We calculated the surface energy and ionisation energy of 16 films that contain tantalum using r2SCAN as implemented in VASP 6.6.1. The table below collects the values.

| crystal | crystal structure | film | surface energy (J/m²) | ionisation energy (eV) |
|---|---|---|---|---|
| ScTaN2(11-20) | P6_3/mmc | 6.1 Å | 2.925 | 3.506 |
| TaP(110) | I4_1md | 8.3 Å | 2.394 | 4.017 |
| TaNbAsP(010) | Pc | 14.5 Å | 1.982 | 4.030 |
| TaNbP2(010) | Pc | 14.1 Å | 2.393 | 4.074 |
| ScTaO4(001) | P2_1 | 5.1 Å | 1.917 | 4.688 |
| Ba2YTaO6(110) | Fm-3m | 8.9 Å | 1.498 | 5.466 |
| Ta2O5(010) | Cmmm | 6.5 Å | 0.821 | 5.879 |
| Ta2CoO6(001) | P4_2/mnm | 9.0 Å | 2.311 | 6.021 |
| TaVO5(001) | P2_1/m | 12.4 Å | 0.722 | 6.116 |
| TaFeO4(001) | P2_1/c | 7.6 Å | 1.419 | 6.150 |
| TaCrO4(110) | I4_1md | 9.3 Å | 1.448 | 6.852 |
| LaTi2TaO8(100) | I-4m2 | 10.6 Å | 0.333 | 6.989 |
| LaTaO4(010) | P2/c | 11.3 Å | 0.705 | 7.036 |
| TaNO(100) | P2_1/c | 14.7 Å | 1.534 | 7.064 |
| Li2TaNbO6(11-20) | R-3 | 7.7 Å | 1.313 | 7.191 |
| MgTaNbO6(100) | P-42_1m | 9.5 Å | 1.167 | 8.302 |

The surface energy and the ionisation energy tended to move in opposite directions in this table. A counterexample came from TaNO(100) and Ta2O5(010): with 1.534 J/m² the surface energy of TaNO(100) was higher than the 0.821 J/m² of Ta2O5(010), but its ionisation energy of 7.064 eV was higher than 5.879 eV. MgTaNbO6(100) and LaTi2TaO8(100) likewise went against the trend. With 1.167 J/m², MgTaNbO6(100) had a higher surface energy than LaTi2TaO8(100) with 0.333 J/m², while the ionisation energy of MgTaNbO6(100), 8.302 eV, was higher than that of LaTi2TaO8(100), 6.989 eV. Averaged over the 12 crystals that contain oxygen, the surface energy came to 1.266 J/m². For the others it was 2.423 J/m².